### Films with (11-20) faces that contain arsenic: surface energy and mean nearest-neighbour distance

For 9 films with (11-20) faces that contain arsenic the table gives surface energy and mean nearest-neighbour distance, each value calculated at the PET-OMat-S level with UPET 0.3.1.

```
crystal             crystal structure   film  surface energy (J/m²)  mean nearest-neighbour distance (Å)
Ga3AsP2(11-20)                   P3m1  7.8 Å                   0.65                               2.3780
GaAs(11-20)                  wurtzite  4.0 Å                   0.41                               2.4260
Al2Ga2SbAs3(11-20)                R3m  4.2 Å                   0.45                               2.4569
Al2InAs3(11-20)                  P3m1  6.2 Å                   0.61                               2.4949
TiAs(11-20)                  P6_3/mmc  3.6 Å                   0.89                               2.5110
AlIn4As2P3(11-20)                 R3m  6.2 Å                   0.55                               2.5219
GaInBiAs(11-20)                   R3m  4.4 Å                   0.30                               2.5793
InAs(11-20)                  wurtzite  8.6 Å                   0.39                               2.6536
BaMg2As2(11-20)                 P-3m1  6.7 Å                   0.63                               2.7777
```

Of all the crystals here, the surface energy is highest for TiAs(11-20) (0.89 J/m²) and lowest for GaInBiAs(11-20) (0.30 J/m²). Sorting by mean nearest-neighbour distance leaves the surface energies scattered, so for this set there is no clear link between them. The mean surface energy is 0.45 J/m² for the 4 crystals that contain gallium and 0.61 J/m² for all the rest. For TiAs(11-20) and AlIn4As2P3(11-20) the mean nearest-neighbour distance barely differs (2.5110 Å, 2.5219 Å), whereas the surface energy clearly does (0.89 J/m², 0.55 J/m²).